Calculations with PBEsol in Quantum ESPRESSO gave the lattice parameter a, Drude plasma energy, lattice parameter b and density of 11 crystals of space group Immm, which are collected in the table.

\begin{tabular}{lrrrr}
\hline
crystal & a (Å) & Drude plasma energy (eV) & b (Å) & density (g/cm³) \\
\hline
Hf2TiN3 & 3.1276 & 7.474 & 4.417 & 11.476 \\
VCrB4 & 2.9768 & 4.548 & 5.140 & 5.395 \\
YScB4 & 3.2013 & 5.235 & 5.545 & 4.507 \\
PtRh2 & 2.7063 & 8.914 & 3.823 & 15.848 \\
Nb2VC3 & 3.0747 & 6.264 & 4.366 & 7.319 \\
Zr3CN2 & 3.2485 & 6.863 & 4.587 & 7.172 \\
NbV2C3 & 2.9952 & 5.916 & 4.261 & 6.690 \\
TiNbB4 & 3.0601 & 6.648 & 5.303 & 5.822 \\
ZrVB4 & 3.0791 & 5.170 & 5.313 & 5.729 \\
NbMoB4 & 3.0721 & 6.541 & 5.323 & 7.245 \\
Au2Pt & 2.8384 & 6.770 & 4.018 & 20.086 \\
\hline
\end{tabular}

As a tendency, the crystals whose Drude plasma energy is higher also show a higher density. One departure from this concerns Hf2TiN3 and Au2Pt. Although the Drude plasma energy of Hf2TiN3 is higher, at 7.474 eV against 6.770 eV, its density is lower, at 11.476 g/cm³ against 20.086 g/cm³. Zr3CN2 and Nb2VC3 form a further pair that does not follow the tendency. For Zr3CN2 the Drude plasma energy is 6.863 eV and for Nb2VC3 it is 6.264 eV, so the Drude plasma energy of Zr3CN2 is higher. The density of Zr3CN2, 7.172 g/cm³, is still lower than that of Nb2VC3, 7.319 g/cm³.